Crystals that contain aluminium, calculated volume per atom, Poisson's ratio and transverse speed of sound

Entries: 10 crystals that contain aluminium. For each, volume per atom, Poisson's ratio and transverse speed of sound as calculated with PET-OMAD-S (UPET).

<table>
<tr><th>crystal</th><th>structure</th><th>volume per atom (Å³)</th><th>Poisson's ratio</th><th>transverse speed of sound (km/s)</th></tr>
<tr><td>AlIn5Sb4P2</td><td>P3m1</td><td>30.348</td><td>0.312</td><td>1.98</td></tr>
<tr><td>Al3Ag</td><td>P-6m2</td><td>16.245</td><td>0.377</td><td>2.27</td></tr>
<tr><td>GaAlSb2</td><td>P3m1</td><td>28.823</td><td>0.271</td><td>2.32</td></tr>
<tr><td>Al3Ga3Sb5As</td><td>P3m1</td><td>27.864</td><td>0.270</td><td>2.40</td></tr>
<tr><td>Al2Cu4Pt</td><td>R3m</td><td>13.126</td><td>0.312</td><td>2.56</td></tr>
<tr><td>Ca2AlSb</td><td>Amm2</td><td>27.670</td><td>0.256</td><td>2.59</td></tr>
<tr><td>Al3GaP2N2</td><td>P3m1</td><td>15.210</td><td>0.305</td><td>3.88</td></tr>
<tr><td>ZrAlC2</td><td>P4/mmm</td><td>11.503</td><td>0.272</td><td>4.52</td></tr>
<tr><td>Al3InN4</td><td>Pm</td><td>11.625</td><td>0.276</td><td>4.55</td></tr>
<tr><td>YSc2AlN4</td><td>C2/m</td><td>11.334</td><td>0.225</td><td>5.16</td></tr>
</table>

Where the transverse speed of sound is higher, the volume per atom is mostly smaller. Exception: Al3Ga3Sb5As has the higher transverse speed of sound (2.40 km/s vs 2.27 km/s for Al3Ag), but its volume per atom is larger (27.864 Å³ vs 16.245 Å³).